This screening covered 8 crystals of space group R3m. Their Poisson's ratio, elastic constant C12, elastic constant C13 and estimated Vickers hardness were computed with MACE-MPA-0 in MACE 0.3.16 and are collected in the table.

```
crystal	Poisson's ratio	C12 (GPa)	C13 (GPa)	estimated Vickers hardness (GPa)
Ga3In2N5	0.28	74.9	62	9.63
Ga2AsP	0.27	48.3	41	6.08
Al2Ga5As5P2	0.29	51.9	43	5.65
Al4SbAsP2	0.31	56.1	49	5.15
B5P4N	0.28	129.1	82	13.21
Ga2In3Sb5	0.30	29.9	25	3.02
Ga5SbAs4	0.28	35.8	30	4.28
In5SbAs4	0.33	35.1	30	2.83
```

Of all the crystals in the table, In5SbAs4 has the highest Poisson's ratio (0.33) and Ga2AsP has the lowest Poisson's ratio (0.27). On the whole, the higher the Poisson's ratio, the lower the estimated Vickers hardness. Al2Ga5As5P2 goes against the trend when set beside Ga5SbAs4. Its Poisson's ratio is higher, 0.29 against 0.28, while its estimated Vickers hardness is higher, 5.65 GPa against 4.28 GPa.